On the mean nearest-neighbour distance, density and maximum atomic spin moment of crystals of space group Immm

The table below collects the mean nearest-neighbour distance, density and maximum atomic spin moment of 8 crystals of space group Immm, all of which were calculated with r2SCAN in VASP 6.6.1.

```json
[
  {"crystal": "Ca2CoO3", "mean nearest-neighbour distance (Å)": 2.035, "density (g/cm³)": 4.21, "max. spin moment of an atom (μB)": 0.996},
  {"crystal": "Fe2MoB4", "mean nearest-neighbour distance (Å)": 1.950, "density (g/cm³)": 7.20, "max. spin moment of an atom (μB)": 1.399},
  {"crystal": "Mo3PbO8", "mean nearest-neighbour distance (Å)": 2.000, "density (g/cm³)": 6.87, "max. spin moment of an atom (μB)": 1.511},
  {"crystal": "Zr3V2N5", "mean nearest-neighbour distance (Å)": 2.211, "density (g/cm³)": 6.61, "max. spin moment of an atom (μB)": 2.018},
  {"crystal": "Hf3V2N5", "mean nearest-neighbour distance (Å)": 2.199, "density (g/cm³)": 10.83, "max. spin moment of an atom (μB)": 2.057},
  {"crystal": "Th2MnN3", "mean nearest-neighbour distance (Å)": 2.138, "density (g/cm³)": 10.71, "max. spin moment of an atom (μB)": 2.791},
  {"crystal": "CrGe2SeS2", "mean nearest-neighbour distance (Å)": 2.633, "density (g/cm³)": 4.89, "max. spin moment of an atom (μB)": 3.799},
  {"crystal": "CrGe2Se2S", "mean nearest-neighbour distance (Å)": 2.644, "density (g/cm³)": 5.30, "max. spin moment of an atom (μB)": 3.828}
]
```

Within this set, CrGe2Se2S has the largest mean nearest-neighbour distance, at 2.644 Å, whereas Fe2MoB4 has the smallest mean nearest-neighbour distance, at 1.950 Å. In most cases, a crystal whose maximum atomic spin moment is larger than that of another also has the larger mean nearest-neighbour distance of the two, though some pairs depart from this pattern. Th2MnN3 runs against this tendency: its maximum atomic spin moment of 2.791 μB is larger than that of Zr3V2N5 (2.018 μB), yet its mean nearest-neighbour distance, 2.138 Å, is smaller than the 2.211 Å found for Zr3V2N5.